# Change in volume per atom and distance to the site's neighbours across a set of point defects in crystals that contain molybdenum

Each row of the table is one of 16 point defects in crystals that contain molybdenum. The columns hold change in volume per atom and distance to the site's neighbours. These were obtained from calculations with PBEsol in VASP.

```
crystal      crystal structure                                          defect  change in volume (%)  mean distance to neighbours (Å)
Ta3Al2Mo3C4               P3m1                                          25% Si                 -0.82                            2.843
PtMo                      Pmma                                          25% Au                  1.60                            2.784
Ti3Al8Mo                  Imm2                      Zn-doped, cell of 24 atoms                 -0.45                            2.777
Al5CuWMo                P4/mmm                      Hf-doped, cell of 32 atoms                  1.59                            2.749
W2MoSi6                   Fmmm                      In-doped, cell of 27 atoms                  2.41                            2.695
Ti3MoSi4                    Pm                                        6.25% Sn                  2.33                            2.686
Ta2WMoSi8                 Cmm2                                        16.7% Nb                  0.00                            2.648
NiMo                    P4/mmm  25% W, +1.6% biaxial strain in the (001) plane                  0.11                            2.633
Ru4Mo                    P-6m2                                        12.5% Co                 -1.82                            2.617
La2TiMoN4                P-6m2                       S-doped, cell of 32 atoms                  2.78                            2.478
TaMoCN                   P-6m2                                         12.5% B                  0.58                            2.246
WMoN2                   Pmc2_1                                          25% Ta                  0.61                            2.178
Mg2MoN2Cl                P-6m2                       W-doped, cell of 24 atoms                  0.01                            2.176
TaMoN2                    P3m1                       C-doped, cell of 32 atoms                  0.24                            2.156
Hf2Mo2C3                   R3m                      Fe-doped, cell of 28 atoms                 -1.30                            1.980
K3Mo2IO7              P6_3/mmc                       W-doped, cell of 26 atoms                  0.45                            1.795
```

No clear tendency links the change in volume per atom to the distance to the site's neighbours in these data.